## Tantalum-doped crystals that contain tungsten compared by substitution energy and density of states near the Fermi level

For 6 tantalum-doped crystals that contain tungsten, the following table gives the substitution energy and density of states near the Fermi level. All values were calculated with PBE, using CP2K 2026.2.

| crystal | crystal structure | defect | substitution energy (eV) | DOS within 0.4 eV of the Fermi level (states/eV per atom) |
|---|---|---|---|---|
| IrWO4 | Cmmm | Ta-doped, cell of 24 atoms | -2.744 | 0.277 |
| NbW2CN2 | P3m1 | Ta-doped, cell of 24 atoms | -0.043 | 0.293 |
| ZrWN2 | P-6m2 | Ta-doped, cell of 32 atoms | -2.067 | 0.389 |
| WMo3N4 | P-3m1 | Ta-doped, cell of 32 atoms | -1.690 | 0.399 |
| Al4W | I4/m | Ta-doped, cell of 25 atoms | -0.355 | 0.462 |
| Nb3W | Fm-3m | Ta-doped, cell of 32 atoms | 0.143 | 1.077 |

The density of states near the Fermi level ranges from 0.277 states/eV per atom for Ta-doped IrWO4 to 1.077 states/eV per atom for Ta-doped Nb3W. As a rule, though not always, the crystals whose density of states near the Fermi level is higher are also those whose substitution energy is higher. Not every pair fits, however. For Ta-doped WMo3N4 and Ta-doped NbW2CN2 the density of states near the Fermi level is 0.399 states/eV per atom and 0.293 states/eV per atom, and the substitution energy is -1.690 eV and -0.043 eV, so the higher density of states near the Fermi level here goes with the lower substitution energy.